Table of density of states near the Fermi level and distance to the site's neighbours for indium-doped crystals

This step of the workflow collects the density of states near the Fermi level and distance to the site's neighbours of 15 indium-doped crystals, each calculated with PBE using Quantum ESPRESSO.

```
crystal   crystal structure                      defect  DOS within 0.4 eV of the Fermi level (states/eV per atom)  mean distance to neighbours (Å)
PdIr2                I4/mmm  In-doped, cell of 27 atoms                                                       1.20                           2.7774
Ta                      bcc  In-doped, cell of 32 atoms                                                       1.21                           2.9415
LiPt2Sn            P6_3/mmc  In-doped, cell of 32 atoms                                                       0.44                           3.1294
LaAl2Ge2              P-3m1  In-doped, cell of 30 atoms                                                       0.37                           2.7042
HfTaAlC               P-3m1  In-doped, cell of 32 atoms                                                       0.33                           3.0933
Sb                     R-3m  In-doped, cell of 32 atoms                                                       0.25                           2.9745
WN                 P6_3/mmc  In-doped, cell of 32 atoms                                                       0.32                           2.4008
ZnBe4Pd               F-43m  In-doped, cell of 24 atoms                                                       0.16                           2.6744
AlPt3            Cu3Au type  In-doped, cell of 32 atoms                                                       0.62                           2.8359
TaN                P6_3/mmc  In-doped, cell of 32 atoms                                                       0.24                           2.3963
IrRu                   R-3m  In-doped, cell of 32 atoms                                                       1.00                           2.7878
MgAl                   R-3m  In-doped, cell of 32 atoms                                                       0.43                           3.1119
RhO2               P4_2/mnm  In-doped, cell of 24 atoms                                                       0.59                           2.1027
TiN               rock salt  In-doped, cell of 32 atoms                                                       0.39                           2.2123
Al4CuPt                I422  In-doped, cell of 24 atoms                                                       0.37                           3.0686
```

There is no clear connection here between the density of states near the Fermi level and the distance to the site's neighbours. If only the 3 crystals that contain nitrogen are considered, the mean distance to the site's neighbours is 2.3365 Å. The remaining crystals give a mean of 2.8501 Å. The largest distance to the site's neighbours in the table belongs to In-doped LiPt2Sn (3.1294 Å), and the smallest to In-doped RhO2 (2.1027 Å).